For this entry we calculated the surface energy and mean nearest-neighbour distance of 10 films with (11-20) faces, using PET-OMat-S as implemented in UPET.

| crystal | crystal structure | film | surface energy (J/m²) | mean nearest-neighbour distance (Å) |
|---|---|---|---|---|
| In2SbP(11-20) | P3m1 | 8.9 Å | 0.303 | 2.6316 |
| LiNiSeS(11-20) | P3m1 | 3.5 Å | 0.312 | 2.2917 |
| In2TeC(11-20) | R3m | 7.9 Å | 0.376 | 2.3469 |
| Al(11-20) | hcp | 9.9 Å | 0.880 | 2.7527 |
| YCd2(11-20) | P6/mmm | 9.9 Å | 0.926 | 3.0240 |
| Y3Si2I(11-20) | P-3m1 | 8.3 Å | 0.973 | 2.8260 |
| LaRu3SiSb(11-20) | P-6m2 | 5.7 Å | 1.281 | 2.5673 |
| CoPd(11-20) | R-3m | 5.4 Å | 1.702 | 2.4646 |
| ZrHfN2(11-20) | P-6m2 | 9.4 Å | 1.933 | 2.1754 |
| MnCo(11-20) | WC type | 4.9 Å | 2.830 | 2.3830 |

The highest surface energy belongs to MnCo(11-20), with 2.830 J/m², and the lowest surface energy to In2SbP(11-20), with 0.303 J/m². Knowing the surface energy of a crystal here does not tell you much about its mean nearest-neighbour distance.